## Computed maximum atomic spin moment and band gap of selected crystals that contain manganese

VASP 6.6.1 calculations at the TPSS level gave the maximum atomic spin moment and band gap of 8 crystals that contain manganese shown in the table. All structures used here had previously been relaxed with r2SCAN.

```
crystal           structure  max. spin moment of an atom (μB)  band gap (eV)
Mn3AlC                Pm-3m                              2.25          0.000
MnRh2O4              spinel                              4.24          0.863
MnTlF3     cubic perovskite                              4.49          2.012
Mn3PtAs               P-4m2                              3.77          0.000
Th2MnN3                Immm                              2.32          0.000
RbMnF3     cubic perovskite                              4.49          3.045
MgMn4S6                 R-3                              4.12          0.000
CaMgMn3O8                Cm                              2.76          1.202
```

Crystals with a larger maximum atomic spin moment mostly also have a larger band gap. The trend is broken by MgMn4S6 and CaMgMn3O8. With 4.12 μB, MgMn4S6 has a larger maximum atomic spin moment than CaMgMn3O8 with 2.76 μB, but the band gap of MgMn4S6 (0.000 eV) is smaller than that of CaMgMn3O8 (1.202 eV).